For each of 10 crystals that contain cadmium, the table gives the density, transverse speed of sound and Young's modulus as calculated with PBEsol in VASP.

```
crystal             density (g/cm³)  transverse speed of sound (km/s)  Young's modulus (GPa)
Cd2HgTe2Se (P3m1)               6.5                             1.449                     37
MgCd3Se2S2 (R3m)                4.7                             1.866                     44
CdTe (P6_422)                   6.6                             1.625                     46
ZnCdTe2 (I-42d)                 5.8                             1.772                     49
Cd3PbSe4 (Pm-3m)                7.5                             1.953                     75
Cd3Ni (Cu3Au type)              9.6                             1.792                     84
Cd2MoSiO7 (Cm)                  5.1                             2.513                     86
Ba3CdO4 (Pm-3m)                 6.4                             2.391                     96
ZrCd3 (Cu3Au type)              8.7                             2.050                     97
ZnCdRh4O8 (F-43m)               7.4                             2.529                    131
```

Of the crystals listed, ZnCdRh4O8 has the highest transverse speed of sound (2.529 km/s) and Cd2HgTe2Se the lowest transverse speed of sound (1.449 km/s). Crystals with a higher transverse speed of sound tend to have a higher Young's modulus as well. MgCd3Se2S2 is an exception: its transverse speed of sound is higher than that of ZnCdTe2 (1.866 km/s against 1.772 km/s), yet its Young's modulus is lower (44 GPa against 49 GPa). Cd2MoSiO7 and ZrCd3 likewise break the trend. The transverse speed of sound of Cd2MoSiO7 is higher, at 2.513 km/s compared with 2.050 km/s, whereas its Young's modulus is lower: 86 GPa against 97 GPa for ZrCd3. A nearly identical transverse speed of sound need not mean a similar Young's modulus, as Cd2MoSiO7 (2.513 km/s, 86 GPa) and ZnCdRh4O8 (2.529 km/s, 131 GPa) show. Of the crystals listed, 3 contain oxygen. Their mean transverse speed of sound is 2.478 km/s, compared with 1.787 km/s for the others.